Crystals that contain zinc: volume per atom, longitudinal speed of sound and maximum zone-centre phonon frequency without LO shift

Below, 11 crystals that contain zinc are listed together with their volume per atom, longitudinal speed of sound and maximum zone-centre phonon frequency without LO shift. All values were computed in Quantum ESPRESSO with PBEsol. Calculations of this kind do not show whether all of these crystals can be made, and some of them exist only on paper.

| crystal | structure | volume per atom (Å³) | longitudinal speed of sound (km/s) | max. phonon at Γ, no LO shift (cm⁻¹) |
|---|---|---|---|---|
| ZnAl2O4 | spinel | 9.484 | 8.62 | 754 |
| ZnSiN2 | P3m1 | 10.421 | 8.03 | 1005 |
| LiZnN | half-Heusler | 9.499 | 7.08 | 481 |
| ZnO | P4_2/mnm | 12.328 | 5.70 | 572 |
| Zn2BeSeS2 | I-4m2 | 18.369 | 5.53 | 544 |
| ZnSiS3 | Cc | 20.290 | 4.72 | 597 |
| MgZnCd2S4 | P3m1 | 22.775 | 4.70 | 369 |
| ZnAlPd | half-Heusler | 16.769 | 4.46 | 255 |
| Zn4TeSe2S | Pmm2 | 22.756 | 4.40 | 303 |
| ZnAg2SnS4 | I-42m | 22.172 | 4.32 | 332 |
| ZnCd2HgTe4 | P-4m2 | 32.759 | 3.20 | 175 |

ZnAl2O4 and ZnCd2HgTe4 mark the two ends of the longitudinal speed of sound range, at 8.62 km/s and 3.20 km/s respectively. Volume per atom and longitudinal speed of sound are negatively correlated in this set: crystals whose volume per atom is larger mostly have a lower longitudinal speed of sound. This does not apply to every pair. ZnSiS3 has a larger volume per atom than ZnAlPd (20.290 Å³ and 16.769 Å³) and nevertheless a higher longitudinal speed of sound (4.72 km/s and 4.46 km/s).